Calculated surface energy, mean nearest-neighbour distance, ionisation energy and electron affinity for films that contain indium

Calculations with LDA, run in the unnamed plane-wave code, gave the surface energy, mean nearest-neighbour distance, ionisation energy and electron affinity of 6 films that contain indium, which are listed in the table.

| crystal | crystal structure | film | surface energy (J/m²) | mean nearest-neighbour distance (Å) | ionisation energy (eV) | electron affinity (eV) |
|---|---|---|---|---|---|---|
| Al2GaInN4(100) | I-4 | 6.8 Å | 2.8 | 1.8403 | 4.987 | 4.86 |
| ScInO3(10-11) | R-3 | 13.2 Å | 1.9 | 2.0175 | 6.412 | 4.02 |
| Ga2In3As2P3(010) | Imm2 | 4.0 Å | 0.6 | 2.3925 | 5.290 | 4.05 |
| In4As3N(11-20) | R3m | 8.1 Å | 0.4 | 2.4056 | 5.251 | 4.64 |
| InP(10-10) | wurtzite | 7.1 Å | 0.7 | 2.4716 | 5.332 | 4.19 |
| GaInSbAs(11-20) | R3m | 8.5 Å | 0.5 | 2.5381 | 4.926 | 4.19 |

On the whole, the surface energy was lower where the mean nearest-neighbour distance was larger, although the tendency was not strict. The tendency did not hold for InP(10-10) and Ga2In3As2P3(010). Although the mean nearest-neighbour distance of InP(10-10) was larger (2.4716 Å, compared with 2.3925 Å), its surface energy came out higher (0.7 J/m², compared with 0.6 J/m²). We compared the 3 crystals that contain arsenic with the rest: their mean surface energy was 0.5 J/m², compared with 1.8 J/m² for the others.